The table below lists the outward shift of the neighbours and maximum shift of a host atom of 9 silicon vacancies, calculated with r2SCAN+rVV10 in the unnamed code.

| crystal | crystal structure | defect | mean outward shift of neighbours (Å) | max. shift of a host atom (Å) |
|---|---|---|---|---|
| Tl2HgSiTe4 | I-42m | Si vacancy, cell of 31 atoms | 0.5 | 0.874 |
| SiC4 | R-3m | Si vacancy, cell of 69 atoms | -0.1 | 0.208 |
| ZrHf2Si4SnO16 | Immm | Si vacancy (site 2 of 2), cell of 23 atoms | 0.3 | 0.644 |
| Si3Ge | P3m1 | Si vacancy (next to 1 Ge and 3 Si), cell of 71 atoms | -0.1 | 0.287 |
| SiGe2Sn | P-4m2 | Si vacancy, cell of 31 atoms | -0.3 | 0.377 |
| Si3Ge5Sn2 | Imm2 | Si vacancy (site 1 of 2), cell of 29 atoms | -0.4 | 0.435 |
| Si3Ge2 | Imm2 | Si vacancy (site 1 of 6), cell of 29 atoms | -0.2 | 0.238 |
| InCuSiSe4 | I-4 | Si vacancy, cell of 34 atoms | -0.5 | 0.803 |
| Zn2SiO4 | I-42d | Si vacancy, cell of 27 atoms | 0.2 | 0.354 |

No clear relation between maximum shift of a host atom and outward shift of the neighbours is seen in this table. The mean outward shift of the neighbours is -0.2 Å for the 4 crystals that contain germanium and 0.1 Å for all others in the table.